**Calculated maximum zone-centre phonon frequency without LO shift, lattice parameter a and Fermi velocity of crystals with the fluorite structure**

The table lists the maximum zone-centre phonon frequency without LO shift, lattice parameter a and Fermi velocity of 11 crystals with the fluorite structure, all calculated with LDA in SIESTA.

```
crystal,"max. phonon at Γ, no LO shift (cm⁻¹)",a (Å),mean Fermi velocity (×10⁵ m/s)
TiH2,1339.09,4.344,1.99
HfH2,1314.10,4.641,2.91
CoSi2,351.25,5.284,7.68
CoCu2,275.15,5.333,1.42
NiSi2,343.16,5.362,6.77
NiW2,193.24,5.668,3.92
PdSi2,279.76,5.732,8.12
NiAs2,177.33,5.771,5.63
PtW2,138.83,5.986,4.74
TiAl2,326.54,6.125,4.34
PtPb2,110.69,6.679,8.91
```

Where the maximum zone-centre phonon frequency without LO shift was higher, the lattice parameter a was usually smaller. TiAl2 and NiW2 went against this. With a maximum zone-centre phonon frequency without LO shift of 326.54 cm⁻¹, TiAl2 exceeded NiW2, at 193.24 cm⁻¹, yet the lattice parameter a of TiAl2 was 6.125 Å and thus larger than the 5.668 Å of NiW2. The maximum zone-centre phonon frequency without LO shift ranged from 110.69 cm⁻¹ for PtPb2 to 1339.09 cm⁻¹ for TiH2.